Band gap, minimum optical phonon frequency and electronic permittivity for a set of crystals that contain oxygen

The table lists band gap, minimum optical phonon frequency and electronic permittivity for 16 crystals that contain oxygen, calculated with r2SCAN+D3(BJ)-ATM in the unnamed plane-wave code. Unlike the other columns, the mean atomic mass does not come from the calculations but from the formula.

```
crystal,mean atomic mass (u),band gap (eV),min. optical phonon at Γ (cm⁻¹),electronic relative permittivity
ZnGeO3 (R-3),37.2,3.24,135,4.00
MgGeO3 (Cmcm),29.0,3.75,128,3.64
HfTiO4 (I4_1md),48.4,2.79,71,5.57
HgO (P3_221),108.3,1.67,39,5.50
MgZn3O4 (P3m1),35.6,1.69,74,3.83
CaTiO3 (P4mm),27.2,2.60,135,5.04
MgCO3 (R-3c),16.9,5.83,222,2.67
HfO2 (P2_1/c),70.2,4.60,116,4.55
TiSnO4 (I4_1md),38.4,2.21,85,5.35
ZnAlNO (Pmc2_1),30.6,2.51,107,4.16
BaSrTi2O6 (R3m),41.7,2.58,103,5.44
GeO2 (Pbcn),34.9,2.88,201,4.09
ZnCdC2O6 (R-3),29.8,4.00,123,3.20
CdGeO3 (R-3),46.6,2.36,115,4.18
La2Si2O7 (P2_1/m),40.5,5.52,55,3.15
KNbO3 (R3m),36.0,2.69,188,4.93
```

Crystals with a higher mean atomic mass tend to have a lower minimum optical phonon frequency. Compared with MgZn3O4, HfO2 has a higher mean atomic mass (70.2 u against 35.6 u) but a higher minimum optical phonon frequency (116 cm⁻¹ against 74 cm⁻¹), contrary to the tendency. MgCO3 has the highest minimum optical phonon frequency, at 222 cm⁻¹. HgO has the lowest, at 39 cm⁻¹. The results do not address whether each crystal can be made. Not all of them have been made, and some exist only on paper.